Calculated Poisson's ratio and shear modulus for crystals that contain tungsten

Each of the 9 crystals that contain tungsten in the table was calculated with MACE-MPA-0 in MACE 0.3.16, and the columns give the Poisson's ratio and shear modulus that came out.

<table>
<tr><th>crystal</th><th>structure</th><th>Poisson's ratio</th><th>shear modulus (GPa)</th></tr>
<tr><td>ErWO4</td><td>Cmmm</td><td>0.3109</td><td>76.0</td></tr>
<tr><td>MnWAsP</td><td>P3m1</td><td>0.2563</td><td>99.6</td></tr>
<tr><td>CoCuW6</td><td>Pm-3</td><td>0.3091</td><td>106.8</td></tr>
<tr><td>WAs2</td><td>P6_3/mmc</td><td>0.3690</td><td>34.0</td></tr>
<tr><td>Zn3WN4</td><td>P2_1</td><td>0.3240</td><td>38.3</td></tr>
<tr><td>TaWSi2Ge2</td><td>Cm</td><td>0.2181</td><td>131.7</td></tr>
<tr><td>Al5PtW2</td><td>P4/mmm</td><td>0.4063</td><td>37.0</td></tr>
<tr><td>PtW3</td><td>Pm-3n</td><td>0.3968</td><td>82.3</td></tr>
<tr><td>TaAlW4Mo2</td><td>P4/mmm</td><td>0.3530</td><td>93.6</td></tr>
</table>

TaWSi2Ge2 has the highest shear modulus in the table, at 131.7 GPa, and WAs2 has the lowest shear modulus, at 34.0 GPa. The shear modulus and the Poisson's ratio broadly run against each other here. Where the shear modulus is higher, the Poisson's ratio is mostly lower. The tendency does not hold for PtW3 and Zn3WN4. The shear modulus of PtW3 is higher, 82.3 GPa compared with 38.3 GPa, but its Poisson's ratio, 0.3968, is higher than that of Zn3WN4, 0.3240. We see the same kind of deviation for TaAlW4Mo2 relative to ErWO4. Its shear modulus is higher (93.6 GPa, compared with 76.0 GPa for ErWO4), and still its Poisson's ratio is higher, at 0.3530 as opposed to 0.3109.